## Table of shear modulus and volume per atom for crystals that contain tantalum

For 11 crystals that contain tantalum, the shear modulus and volume per atom were calculated with PET-OMat-S using UPET 0.3.1. The results are given in the table.

```json
[
  {"crystal": "TaW2Mo2C5 (P-6m2)", "shear modulus (GPa)": 223, "volume per atom (Å³)": 10.7},
  {"crystal": "TiTaNbC3 (I4mm)", "shear modulus (GPa)": 178, "volume per atom (Å³)": 11.0},
  {"crystal": "TiTaNbN3 (P-62m)", "shear modulus (GPa)": 156, "volume per atom (Å³)": 11.2},
  {"crystal": "TaC (NiAs type)", "shear modulus (GPa)": 142, "volume per atom (Å³)": 11.8},
  {"crystal": "Ca2TaVO6 (P4/mmm)", "shear modulus (GPa)": 77, "volume per atom (Å³)": 12.5},
  {"crystal": "TaWN (R-3m)", "shear modulus (GPa)": 70, "volume per atom (Å³)": 12.8},
  {"crystal": "TiTaNb2C2 (P3m1)", "shear modulus (GPa)": 80, "volume per atom (Å³)": 13.9},
  {"crystal": "TaNbC (Pm)", "shear modulus (GPa)": 100, "volume per atom (Å³)": 14.1},
  {"crystal": "TaNbRh6 (P4/mmm)", "shear modulus (GPa)": 142, "volume per atom (Å³)": 14.8},
  {"crystal": "ZrHf4Ta5Si6 (P3)", "shear modulus (GPa)": 76, "volume per atom (Å³)": 17.4},
  {"crystal": "TaNb2MoAs8 (Pm)", "shear modulus (GPa)": 78, "volume per atom (Å³)": 18.2}
]
```

For most pairs of crystals in the table, the one with the larger volume per atom has the lower shear modulus. Compared with Ca2TaVO6, TaNbRh6 has a larger volume per atom (14.8 Å³ against 12.5 Å³) and nevertheless a higher shear modulus (142 GPa against 77 GPa). Among the listed crystals, the volume per atom is largest for TaNb2MoAs8 (18.2 Å³) and smallest for TaW2Mo2C5 (10.7 Å³).